Elastic constant C11, elastic constant C44 and formation energy of selected crystals that contain silicon

The table lists the elastic constant C11, elastic constant C44 and formation energy of 11 crystals that contain silicon, calculated with SevenNet-l3i5 in SevenNet.

| crystal | C11 (GPa) | C44 (GPa) | formation energy (eV/atom) |
|---|---|---|---|
| MgZnAgSi (F-43m) | 53.82 | 2 | 0.0858 |
| Sc2MnFeSi2 (P-4m2) | 117.36 | 28 | −0.6259 |
| Cu3Si4O12 (Im-3) | 395.55 | 147 | −1.7054 |
| Ti2Co2NiSi4 (P3m1) | 199.23 | 47 | −0.4453 |
| Ni3RuSi8 (P4/mmm) | 206.68 | 40 | −0.3975 |
| ZrW2Si2 (I4/mmm) | 193.47 | 50 | −0.4156 |
| CoMoSi4 (P4/mmm) | 169.27 | 100 | −0.3657 |
| SnSiO4 (P-42_1m) | 271.27 | 118 | −2.0111 |
| Mg2SiGeO6 (R3) | 358.72 | 84 | −2.4028 |
| RbAlSiO4 (P6_3) | 101.14 | 34 | −2.7888 |
| CoNiW2Si2 (R-3m) | 197.41 | 58 | 0.0508 |

The elastic constant C44 ranges from 2 GPa for MgZnAgSi to 147 GPa for Cu3Si4O12. The elastic constant C44 and the elastic constant C11 tend to rise together. CoMoSi4 and Ni3RuSi8 go against this: CoMoSi4 has the higher elastic constant C44 (100 GPa against 40 GPa), yet its elastic constant C11 is lower (169.27 GPa against 206.68 GPa). The 4 crystals that contain oxygen have a mean elastic constant C44 of 96 GPa. The others average 46 GPa.